Computed values of the gap between filled and empty levels and maximum atomic spin moment are given for 10 point defects in crystals that contain germanium. We used HSE06@PBE within GPAW 26.7.0. Before computing these properties, we relaxed each structure with PBEsol.

| crystal | crystal structure | defect | gap between filled and empty levels (eV) | max. spin moment of an atom (μB) |
|---|---|---|---|---|
| Si3GeO8 | Cmmm | N-doped, cell of 24 atoms | 2.60 | 0.287 |
| GeO2 | P3_221 | 11.1% Bi | 1.10 | 0.141 |
| Si5GeN8 | I-4 | N vacancy (next to 1 Ge and 2 Si), cell of 27 atoms | 1.03 | 0.168 |
| SiGe5N8 | I-4 | C-doped, cell of 28 atoms | 2.28 | 0.237 |
| Hf3Ge3N8 | R3 | C-doped, cell of 28 atoms | 2.06 | 0.255 |
| Si2GeO6 | C2 | 12.5% B | 0.80 | 0.151 |
| HfSiGe2O8 | Cmmm | 6.25% N | 1.62 | 0.261 |
| SiGe2Sn3N8 | Pm | 6.25% C | 1.57 | 0.224 |
| Ge3N4 | I-43d | 6.25% C | 2.18 | 0.235 |
| SiGeO4 | Cmmm | 12.5% N, +1% biaxial strain in the (001) plane | 2.42 | 0.308 |

Crystals with a larger maximum atomic spin moment tend to have a larger gap between filled and empty levels. The trend is not strict. Compare HfSiGe2O8 with 6.25% N with C-doped SiGe5N8. The maximum atomic spin moment is larger for HfSiGe2O8 with 6.25% N (0.261 μB against 0.237 μB). The gap between filled and empty levels is smaller for HfSiGe2O8 with 6.25% N (1.62 eV against 2.28 eV). The gap between filled and empty levels reaches its maximum of 2.60 eV for N-doped Si3GeO8. Its minimum, 0.80 eV, belongs to Si2GeO6 with 12.5% B.